We calculated the Young's modulus, lattice parameter a and heat capacity at 300 K of 12 crystals of space group P-4m2 that contain antimony with PET-OMAD-S, using UPET 0.3.1, and collected the results in the table below.

| crystal | Young's modulus (GPa) | a (Å) | isobaric heat capacity at 300 K (J/(K·mol of atoms)) |
|---|---|---|---|
| GaInSb2 | 57.9 | 4.4542 | 24.0 |
| Ga3InSb4 | 60.3 | 4.3862 | 24.0 |
| AlIn3Sb4 | 54.8 | 4.5358 | 23.9 |
| AlGa3Sb4 | 68.1 | 4.3288 | 23.7 |
| InAlSb2 | 61.5 | 4.4718 | 23.5 |
| GaAlSb2 | 70.0 | 4.3358 | 23.4 |
| Al3InSb4 | 67.1 | 4.4053 | 23.2 |
| Ga2SbP | 86.4 | 4.0691 | 23.1 |
| Al3GaSb4 | 71.1 | 4.3443 | 23.1 |
| InBSb2 | 70.7 | 4.0216 | 22.5 |
| GaBSb2 | 96.7 | 3.9601 | 22.0 |
| Al2SbP | 85.5 | 4.0972 | 21.9 |

Looking at the Young's modulus, GaBSb2 comes out on top with 96.7 GPa, and AlIn3Sb4 comes last with 54.8 GPa. There is a tendency for a higher heat capacity at 300 K to come with a lower Young's modulus, with some exceptions. One exception is Ga3InSb4 compared with AlIn3Sb4: Ga3InSb4 has the higher heat capacity at 300 K of the two (24.0 J/(K·mol of atoms) against 23.9 J/(K·mol of atoms)), yet its Young's modulus is higher (60.3 GPa against 54.8 GPa).